Calculations with LAK in VASP 6.6.1 supply the band gap and density of the 9 crystals that contain strontium gathered in the following table.

```
crystal             band gap (eV)  density (g/cm³)
Sr2CuTeO6 (I4/m)            1.142             5.97
SrCaTi2O6 (Cmcm)            2.588             4.47
Sr2HfO4 (I4/mmm)            4.514             6.42
SrTi2PbO6 (P4/mmm)          2.406             6.52
SrZrO3 (P4mm)               4.027             5.14
SrHf2PbO6 (Pmm2)            3.980             8.68
BaSrCd2 (Heusler)           0.000             4.84
CsSrBr3 (Cm)                4.793             3.60
SrPbO3 (Imma)               0.707             7.42
```

No clear connection between the band gap and the density appears in these data. With 8.68 g/cm³, SrHf2PbO6 has the highest density in the table, and CsSrBr3 has the lowest, at 3.60 g/cm³.

These calculations leave open whether all of the crystals can be made. Some of them exist only on paper.